### Films with (110) faces: ionisation energy, band gap and electron affinity

This section reports calculated values of the ionisation energy, band gap and electron affinity for 10 films with (110) faces. All calculations were carried out in CP2K 2026.2 at the PBEsol level. The geometries were not optimized with the present method. They had been relaxed with PBE in advance.

```
crystal,crystal structure,film,ionisation energy (eV),band gap (eV),electron affinity (eV)
In2AsP(110),I-42d,8.6 Å,5.0,0.97,4.06
InAlN2(110),I-42d,5.0 Å,5.1,0.61,4.45
MgZnCd2S2O2(110),Amm2,8.7 Å,5.6,1.17,4.43
SiO2(110),C222_1,13.1 Å,6.5,1.49,5.04
InP(110),zinc blende,10.5 Å,5.3,1.01,4.30
BN(110),zinc blende,10.3 Å,6.6,2.37,4.27
LiInTe2(110),I-42d,9.2 Å,5.5,1.61,3.93
AgBiO2(110),Pmc2_1,10.6 Å,4.3,1.47,2.87
CsH(110),CsCl type,10.9 Å,2.8,2.26,0.53
AgIO4(110),I-42m,11.1 Å,6.9,0.51,6.35
```

Among the entries, AgIO4(110) has the highest ionisation energy, at 6.9 eV, and CsH(110) has the lowest ionisation energy, at 2.8 eV. As a rule, though not without exceptions, a higher ionisation energy is accompanied by a larger electron affinity. Against this tendency, BN(110) has a higher ionisation energy than InAlN2(110) (6.6 eV and 5.1 eV) but a smaller electron affinity (4.27 eV and 4.45 eV).